Calculated net spin moment per atom and density of states near the Fermi level of crystals that contain tin

The following values of net spin moment per atom and density of states near the Fermi level were computed for 10 crystals that contain tin. All calculations were performed with LDA in GPAW. All structures used here had been relaxed beforehand, with rev-vdW-DF2.

| crystal | structure | net moment per atom (μB) | DOS within 0.2 eV of the Fermi level (states/eV per atom) |
|---|---|---|---|
| MoSn2Se6 | C2/m | 0.00 | 0.619 |
| TiSi3SnC3 | P3m1 | 0.00 | 0.441 |
| VSnSe2S2 | Pm | 0.09 | 0.500 |
| ReSnTe2S2 | P-6m2 | 0.00 | 0.552 |
| VSn2SeS5 | P3m1 | 0.11 | 0.251 |
| VSnSe3S | P3m1 | 0.18 | 0.530 |
| Ti2Si3Sn2C3 | P3m1 | 0.06 | 0.629 |
| TiSi2SnC2 | P3m1 | 0.00 | 0.484 |
| V2Si3Sn2C3 | P3m1 | 0.38 | 0.792 |
| VPtSnSe6 | P3m1 | 0.14 | 0.374 |

When the density of states near the Fermi level is compared with the net spin moment per atom, no consistent pattern is found for these crystals. The 5 crystals that contain vanadium have a mean net spin moment per atom of 0.18 μB, whereas the mean for the others is 0.01 μB.